## Calculated maximum atomic spin moment and maximum gap near the Fermi level of arsenic-doped crystals that contain oxygen

For 9 arsenic-doped crystals that contain oxygen, the table gives maximum atomic spin moment and maximum gap near the Fermi level as calculated with r2SCAN+rVV10 in the unnamed plane-wave code.

| crystal | crystal structure | defect | max. spin moment of an atom (μB) | max. gap near the Fermi level (eV) |
|---|---|---|---|---|
| ThSeO | P4/nmm | As-doped, cell of 24 atoms | 0.411 | 0.580 |
| BiFeO3 | R3c | As-doped, cell of 40 atoms | 3.901 | 0.606 |
| ZnAlNO | Pmc2_1 | As-doped, cell of 32 atoms | 0.304 | 0.813 |
| TiZnO3 | R3c | As-doped, cell of 40 atoms | 0.332 | 0.849 |
| PbTiO3 | P4mm | As-doped, cell of 40 atoms | 0.169 | 0.967 |
| Ni2SiO4 | spinel | As-doped, cell of 56 atoms | 1.682 | 1.046 |
| ZnAl2O4 | spinel | As-doped, cell of 28 atoms | 0.279 | 1.047 |
| V2O5 | Pmmn | As-doped, cell of 28 atoms | 0.964 | 1.401 |
| MgO | rock salt | As-doped, cell of 54 atoms | 0.363 | 3.573 |

The maximum gap near the Fermi level ranges from 0.580 eV for As-doped ThSeO to 3.573 eV for As-doped MgO. In this table, maximum atomic spin moment and maximum gap near the Fermi level show no clear relation.